## A table of bulk modulus, elastic constant C33, shear modulus and mean nearest-neighbour distance for crystals of three elements

Below are calculated values of the bulk modulus, elastic constant C33, shear modulus and mean nearest-neighbour distance for 9 crystals of three elements, obtained with HSEsol in the unnamed plane-wave code.

<table>
<tr><th>crystal</th><th>structure</th><th>bulk modulus (GPa)</th><th>C33 (GPa)</th><th>shear modulus (GPa)</th><th>mean nearest-neighbour distance (Å)</th></tr>
<tr><td>HfZn3Al3</td><td>R-3m</td><td>88.98</td><td>160</td><td>57</td><td>2.778</td></tr>
<tr><td>CuPd2Sn</td><td>P4/mmm</td><td>167.33</td><td>222</td><td>56</td><td>2.744</td></tr>
<tr><td>HfZn3Ga3</td><td>R-3m</td><td>89.70</td><td>166</td><td>54</td><td>2.743</td></tr>
<tr><td>NiPd2Sn</td><td>P4/mmm</td><td>188.28</td><td>270</td><td>74</td><td>2.731</td></tr>
<tr><td>SrNiBr6</td><td>R-3m</td><td>11.91</td><td>63</td><td>7</td><td>2.451</td></tr>
<tr><td>SrNiCl6</td><td>R-3m</td><td>14.00</td><td>85</td><td>8</td><td>2.289</td></tr>
<tr><td>ZrNbC2</td><td>P-3m1</td><td>293.22</td><td>555</td><td>222</td><td>2.261</td></tr>
<tr><td>ZrTaC2</td><td>P-3m1</td><td>302.43</td><td>570</td><td>226</td><td>2.256</td></tr>
<tr><td>SrNiF6</td><td>R-3m</td><td>63.54</td><td>159</td><td>27</td><td>1.860</td></tr>
</table>

Across the table, the elastic constant C33 ranges from 63 GPa for SrNiBr6 to 570 GPa for ZrTaC2. In this table the order by bulk modulus matches the order by elastic constant C33 exactly. The 3 crystals that contain strontium have a mean elastic constant C33 of 102 GPa, compared with 324 GPa for the others.